### Computed band gap, ionisation energy and electron affinity for a set of films with (010) faces

This table contains calculated band gap, ionisation energy and electron affinity for 9 films with (010) faces. Method: HSE06@PBE. Code: GPAW 26.7.0. The atomic positions and cell shapes come from an earlier relaxation with PBE.

| crystal | crystal structure | film | band gap (eV) | ionisation energy (eV) | electron affinity (eV) |
|---|---|---|---|---|---|
| Al2GaAs2P(010) | Imm2 | 6.0 Å | 1.12 | 5.769 | 4.65 |
| Ga2Te3(010) | Cc | 12.9 Å | 1.18 | 5.308 | 4.12 |
| ZnCdHgTe3(010) | Cm | 9.2 Å | 1.78 | 5.604 | 3.82 |
| AlGa2SbAs2(010) | Cm | 4.2 Å | 2.16 | 5.577 | 3.42 |
| Ag2S(010) | Cmcm | 14.8 Å | 2.22 | 6.287 | 4.07 |
| ZnBe3TeSe2S(010) | Cm | 11.4 Å | 2.49 | 6.356 | 3.86 |
| GaInS3(010) | Cm | 5.8 Å | 2.97 | 7.029 | 4.06 |
| CaMgC4(010) | Cm | 7.4 Å | 4.11 | 6.818 | 2.71 |
| LaLuO3(010) | P2_1/m | 7.5 Å | 4.54 | 5.720 | 1.17 |

Of the crystals listed, LaLuO3(010) has the largest band gap (4.54 eV) and Al2GaAs2P(010) the smallest (1.12 eV). Crystals with a larger band gap tend to have a smaller electron affinity. The trend does not hold for GaInS3(010) relative to AlGa2SbAs2(010): band gap 2.97 eV against 2.16 eV, electron affinity 4.06 eV against 3.42 eV. The crystal with the larger band gap thus has the larger electron affinity. Mean band gap: 1.86 eV for the 4 crystals that contain gallium, 3.03 eV for the rest.